Calculated values (rev-vdW-DF2, Quantum ESPRESSO) of the density of states near the Fermi level and work function are tabulated for 14 sheets that contain tellurium.

```
crystal           form  DOS within 0.2 eV of the Fermi level (states/eV per atom)  work function (eV)
GeTeSe    single layer                                                      0.874                5.23
ReTeSe    single layer                                                      0.704                4.53
TiMoTe4       2 layers                                                      0.677                5.26
VMoTe4        2 layers                                                      0.652                5.15
TiPbTe3   single layer                                                      0.551                5.13
Ni2SbTe2      3 layers                                                      0.530                4.89
TiTe2         5 layers                                                      0.493                5.06
Ti2PTe2   single layer                                                      0.478                5.12
PtTe          2 layers                                                      0.473                4.81
CuTe          2 layers                                                      0.366                4.68
Ga2TeSe2      3 layers                                                      0.296                5.46
In2GeTe4      2 layers                                                      0.278                5.34
HfTe2         2 layers                                                      0.268                4.92
WTe2      single layer                                                      0.162                4.62
```

No clear relation between the work function and the density of states near the Fermi level is seen in this table. The highest density of states near the Fermi level in the table is found for GeTeSe (0.874 states/eV per atom), the lowest for WTe2 (0.162 states/eV per atom). Split by whether they contain selenium, the crystals give mean densities of states near the Fermi level of 0.625 states/eV per atom (3 crystals) and 0.448 states/eV per atom (the rest).